Calculated density of states near the Fermi level and work function, sheets that contain tellurium

For 10 sheets that contain tellurium I ran LDA calculations in GPAW. The table gives the resulting density of states near the Fermi level and work function. The geometries come from an earlier PBE+D3(BJ) relaxation.

\begin{tabular}{lrrr}
\hline
crystal & form & DOS within 0.2 eV of the Fermi level (states/eV per atom) & work function (eV) \\
\hline
TaTe2 & 2 layers & 0.63 & 4.703 \\
ZrMoTe2Se2 & 2 layers & 0.50 & 5.010 \\
FeTe & 2 layers & 0.79 & 4.414 \\
ZrTe2 & 2 layers & 0.33 & 5.174 \\
PtTe & single layer & 0.60 & 4.807 \\
HfTe2 & 4 layers & 0.30 & 5.038 \\
In2Te3 & 2 layers & 0.39 & 5.450 \\
SiTe2 & 5 layers & 0.49 & 5.028 \\
LaYTe6 & 2 layers & 0.24 & 5.109 \\
WMoTe2S2 & single layer & 0.35 & 5.079 \\
\hline
\end{tabular}

Crystals with a larger work function mostly have a lower density of states near the Fermi level. Compare In2Te3 and HfTe2. The work function of In2Te3 is larger (5.450 eV against 5.038 eV), but its density of states near the Fermi level, 0.39 states/eV per atom, is higher than that of HfTe2, 0.30 states/eV per atom. In2Te3 has the largest work function in the table, 5.450 eV. FeTe has the smallest, 4.414 eV.